Table of density of states near the Fermi level and Fermi velocity for crystals of three elements

For 6 crystals of three elements, the density of states near the Fermi level and Fermi velocity were calculated with LDA in Quantum ESPRESSO 7.5 and collected in the table below. Relaxed structures were taken from prior rev-vdW-DF2 calculations. Unlike the other columns, the mean atomic mass came directly from the formula of each crystal.

```json
[
  {"crystal": "Co2NF", "structure": "R3m", "mean atomic mass (u)": 37.72, "DOS within 0.2 eV of the Fermi level (states/eV per atom)": 0.69, "mean Fermi velocity (×10⁵ m/s)": 1.533},
  {"crystal": "Au2ICl", "structure": "Amm2", "mean atomic mass (u)": 139.07, "DOS within 0.2 eV of the Fermi level (states/eV per atom)": 0.16, "mean Fermi velocity (×10⁵ m/s)": 4.766},
  {"crystal": "CdSnSe2", "structure": "P4mm", "mean atomic mass (u)": 97.27, "DOS within 0.2 eV of the Fermi level (states/eV per atom)": 0.25, "mean Fermi velocity (×10⁵ m/s)": 4.192},
  {"crystal": "BSbN2", "structure": "Cmm2", "mean atomic mass (u)": 40.15, "DOS within 0.2 eV of the Fermi level (states/eV per atom)": 0.38, "mean Fermi velocity (×10⁵ m/s)": 4.457},
  {"crystal": "PtTeSe", "structure": "P3m1", "mean atomic mass (u)": 133.88, "DOS within 0.2 eV of the Fermi level (states/eV per atom)": 0.35, "mean Fermi velocity (×10⁵ m/s)": 5.187},
  {"crystal": "BSbN2", "structure": "P-6m2", "mean atomic mass (u)": 40.15, "DOS within 0.2 eV of the Fermi level (states/eV per atom)": 0.42, "mean Fermi velocity (×10⁵ m/s)": 3.540}
]
```

In most pairs of crystals, the one with the higher density of states near the Fermi level had the lower mean atomic mass. Not every pair followed it. PtTeSe had a higher density of states near the Fermi level than CdSnSe2 (0.35 states/eV per atom against 0.25 states/eV per atom), but a mean atomic mass of 133.88 u, which was higher than the 97.27 u of CdSnSe2. The 3 crystals that contain nitrogen had a mean density of states near the Fermi level of 0.50 states/eV per atom, the others one of 0.25 states/eV per atom.